# Shear modulus, density and formation energy of crystals of space group P-6m2: calculated values

For 6 crystals of space group P-6m2 I computed the shear modulus, density and formation energy with PET-OMAD-S in UPET 0.3.1. The table gives the results.

| crystal | shear modulus (GPa) | density (g/cm³) | formation energy (eV/atom) |
|---|---|---|---|
| Os7Re | 225 | 22.59 | -0.03 |
| Mo2BAs | 139 | 8.68 | -0.22 |
| VWC2 | 115 | 9.57 | -0.15 |
| TaNb2P3 | 105 | 8.21 | -1.07 |
| Zr4AlInN2 | 80 | 6.71 | -1.23 |
| CaYGeH | 23 | 3.91 | -0.53 |

In general, where the density is higher, the shear modulus tends to be higher too. VWC2 and Mo2BAs go against this. VWC2 has the higher density of the two (9.57 g/cm³ against 8.68 g/cm³), but its shear modulus of 115 GPa is lower than the 139 GPa of Mo2BAs. The highest density I found is that of Os7Re (22.59 g/cm³). The lowest density is that of CaYGeH (3.91 g/cm³).